# Table of lattice parameter c and volume per atom for crystals of the WC type

The table lists lattice parameter c and volume per atom for 18 crystals of the WC type, calculated with PET-MAD-S 1.6 in UPET. Mean atomic mass comes from the formula, not from the calculations.

```
crystal	mean atomic mass (u)	c (Å)	volume per atom (Å³)
MoN	54.98	2.85	10.10
TaC	96.48	2.85	11.55
HfC	95.25	2.90	13.03
HfN	96.25	2.91	11.76
TiS	39.96	3.25	14.89
HfS	105.28	3.44	17.07
MoSb	108.86	3.65	19.65
AlRu	64.03	3.90	13.91
TiCo	53.40	3.91	13.08
TiNi	53.28	4.17	13.34
RhRu	101.99	4.32	13.59
IrRu	146.64	4.35	13.94
MgZn	44.84	4.46	18.00
LiAg	57.41	4.47	16.03
TaCu	122.25	4.52	15.20
ZnAl	46.18	4.63	15.50
AuPt	196.03	4.87	16.49
ZrTi	69.55	4.91	20.65
```

The volume per atom ranges from 10.10 Å³ for MoN to 20.65 Å³ for ZrTi. A larger lattice parameter c tends to go with a larger volume per atom in this set. Compare IrRu with HfS: lattice parameter c 4.35 Å and 3.44 Å, volume per atom 13.94 Å³ and 17.07 Å³. Here the larger lattice parameter c comes with the smaller volume per atom. The same holds for TaCu and MoSb. With 4.52 Å, TaCu has a larger lattice parameter c than MoSb at 3.65 Å, but its volume per atom of 15.20 Å³ is smaller than the value of 19.65 Å³ found for MoSb.